## Point defects in crystals that contain hydrogen: gap between filled and empty levels and maximum atomic spin moment

The table lists the gap between filled and empty levels and maximum atomic spin moment of 6 point defects in crystals that contain hydrogen, calculated with r2SCAN+D4 in the unnamed plane-wave code.

```
crystal   crystal structure                        defect  gap between filled and empty levels (eV)  max. spin moment of an atom (μB)
CdHClO               P6_3mc     P-doped, cell of 32 atoms                                     0.000                             0.065
Li4HN                I4_1/a    Si-doped, cell of 60 atoms                                     0.757                             0.232
LiHO                 P4/nmm  Li vacancy, cell of 47 atoms                                     0.000                             0.072
MgZnH4O4               C2/m    Cu-doped, cell of 40 atoms                                     1.339                             0.713
Ca2AsH               P4/mmm   H vacancy, cell of 31 atoms                                     0.000                             0.031
Zn2AsHO5                P-1    Si-doped, cell of 36 atoms                                     0.070                             0.204
```

The maximum atomic spin moment is largest for Cu-doped MgZnH4O4 (0.713 μB) and smallest for the H vacancy in Ca2AsH (0.031 μB). Where the gap between filled and empty levels is larger, the maximum atomic spin moment is mostly larger too.